For 10 crystals that contain iridium I calculated the longitudinal speed of sound, minimum optical phonon frequency, volume per atom and transverse speed of sound with MACE-MPA-0 in MACE. The results are in the table that follows.

```
crystal           longitudinal speed of sound (km/s)  min. optical phonon at Γ (cm⁻¹)  volume per atom (Å³)  transverse speed of sound (km/s)
Co3IrRu (I4mm)                                 5.706                              106                12.423                               3.2
Ni3IrSiGe3 (Pm)                                4.924                               92                13.919                               2.6
ScIrSi3 (I4mm)                                 5.348                               91                16.235                               2.4
FeIr7 (Fm-3m)                                  5.681                               89                14.244                               3.2
NiIr2Ru (P3m1)                                 5.512                               84                13.554                               3.0
Co2RhIr (R-3m)                                 5.720                               77                12.978                               3.2
Ir3RuSi3Ge (R3)                                5.793                               77                13.446                               2.8
TiTaIr2 (P4/mmm)                               4.874                               66                15.441                               2.4
ThCdIr (P-62m)                                 3.416                               41                22.562                               1.5
TiIrO4 (Cmmm)                                  6.309                             -174                11.090                               3.1
```

I find the largest volume per atom for ThCdIr, 22.562 Å³, and the smallest volume per atom for TiIrO4, 11.090 Å³. Crystals with a larger volume per atom tend to have a lower longitudinal speed of sound, though not in every case. Not every crystal fits. Compared with Co3IrRu, Ir3RuSi3Ge has a larger volume per atom (13.446 Å³ versus 12.423 Å³) but a higher longitudinal speed of sound (5.793 km/s versus 5.706 km/s). For the table of phonon frequencies, the convention I follow is that a negative number marks an imaginary frequency. An imaginary frequency indicates that this form of the structure is not stable.